**Table of calculated volume per atom and density for crystals of space group Amm2 that contain oxygen**

For 9 crystals of space group Amm2 that contain oxygen, the volume per atom and density were calculated with PET-OMat-S using UPET. The results are collected in the following table. Unlike the other columns, the mean atomic mass is derived from the formula alone and was not calculated.

```
crystal	volume per atom (Å³)	density (g/cm³)	mean atomic mass (u)
Hf3VO8	10.9	9.06	59.53
CaTiO3	12.0	3.75	27.19
SrCaTi2O6	12.2	4.35	31.94
SrTiO3	12.4	4.93	36.70
NaNbO3	13.1	4.15	32.78
BaTiO3	13.6	5.70	46.64
ZrCo2WO8	13.7	5.27	43.41
Ba3HfTi2O9	14.1	6.53	55.35
Sr2VSbO6	16.2	4.55	44.39
```

- Crystals with a higher density tend to have a higher mean atomic mass as well, although the relation is not strict.
- Not every pair follows the trend, however. SrCaTi2O6 has a higher density than NaNbO3, with 4.35 g/cm³ compared with 4.15 g/cm³, but its mean atomic mass of 31.94 u is lower than the 32.78 u of NaNbO3.
- That NaNbO3 is less dense than SrCaTi2O6 while having heavier atoms is explained by the space these atoms take up. The volume per atom is 13.1 Å³, compared with 12.2 Å³ for SrCaTi2O6.
- The sequence CaTiO3 3.75 g/cm³, SrTiO3 4.93 g/cm³, BaTiO3 5.70 g/cm³ replaces one element by the next heavier member of its group, and the density increases at every step.
- No crystal in the table exceeds the density of Hf3VO8, which is 9.06 g/cm³, and none falls below that of CaTiO3, which is 3.75 g/cm³.